## Crystals of space group P-3m1 and their calculated Fermi velocity, degree of spin polarisation near the Fermi level, density of states near the Fermi level and net spin moment per atom

The table lists the Fermi velocity, degree of spin polarisation near the Fermi level, density of states near the Fermi level and net spin moment per atom of 8 crystals of space group P-3m1. All values were calculated with LAK in VASP. The atomic positions and cell shapes had been optimised with PBEsol in advance.

```
crystal	mean Fermi velocity (×10⁵ m/s)	degree of spin polarisation (%)	DOS within 0.2 eV of the Fermi level (states/eV per atom)	net moment per atom (μB)
Fe2Pt	3.455	67	0.8	2.11
CrFeTe2	1.973	51	1.2	1.32
VMnSb2	4.514	16	0.5	1.26
MnFeTe2	4.591	79	0.3	1.26
VMnAs2	3.258	8	0.6	1.07
MnPdTe2	6.517	22	0.5	0.91
Ni2Pt	3.538	72	1.0	0.64
ZrCrN2	5.619	19	0.2	0.62
```

At 6.517 ×10⁵ m/s, the Fermi velocity of MnPdTe2 is the highest in the set. At 1.973 ×10⁵ m/s, that of CrFeTe2 is the lowest. Where the Fermi velocity is higher, the density of states near the Fermi level is usually lower. Ni2Pt runs against this tendency when compared with VMnAs2. Its Fermi velocity is higher, with 3.538 ×10⁵ m/s as opposed to 3.258 ×10⁵ m/s. Its density of states near the Fermi level, however, is higher, with 1.0 states/eV per atom as opposed to 0.6 states/eV per atom. The 3 crystals that contain iron have a mean Fermi velocity of 3.340 ×10⁵ m/s. The remaining crystals average 4.689 ×10⁵ m/s.